## Table of band gap, maximum zone-centre phonon frequency without LO shift and minimum optical phonon frequency for crystals of space group P-3m1

What follows is a table of band gap, maximum zone-centre phonon frequency without LO shift and minimum optical phonon frequency for 10 crystals of space group P-3m1, computed with VASP 6.6.1 at the r2SCAN+D3(BJ) level.

<table>
<tr><th>crystal</th><th>band gap (eV)</th><th>max. phonon at Γ, no LO shift (cm⁻¹)</th><th>min. optical phonon at Γ (cm⁻¹)</th></tr>
<tr><td>SiH</td><td>2.26</td><td>2201</td><td>398</td></tr>
<tr><td>BS</td><td>2.32</td><td>1049</td><td>211</td></tr>
<tr><td>BeS</td><td>4.02</td><td>593</td><td>171</td></tr>
<tr><td>BeTe</td><td>2.25</td><td>480</td><td>44</td></tr>
<tr><td>Mg2Al2Te2S3</td><td>2.63</td><td>576</td><td>32</td></tr>
<tr><td>YI</td><td>0.00</td><td>202</td><td>27</td></tr>
<tr><td>Al2SeS</td><td>1.57</td><td>483</td><td>23</td></tr>
<tr><td>ZrSnSe4</td><td>0.65</td><td>263</td><td>23</td></tr>
<tr><td>HfSnSe4</td><td>0.76</td><td>263</td><td>20</td></tr>
<tr><td>YCl</td><td>0.00</td><td>281</td><td>20</td></tr>
</table>

The 4 crystals that contain sulfur have a mean band gap of 2.63 eV, compared with 0.99 eV for the rest. Across the table, crystals with a higher maximum zone-centre phonon frequency without LO shift tend to have a larger band gap as well, although the trend is not strict. One departure from this trend is SiH: its maximum zone-centre phonon frequency without LO shift of 2201 cm⁻¹ is higher than that of BeS (593 cm⁻¹), yet its band gap, 2.26 eV, is smaller than the 4.02 eV of BeS.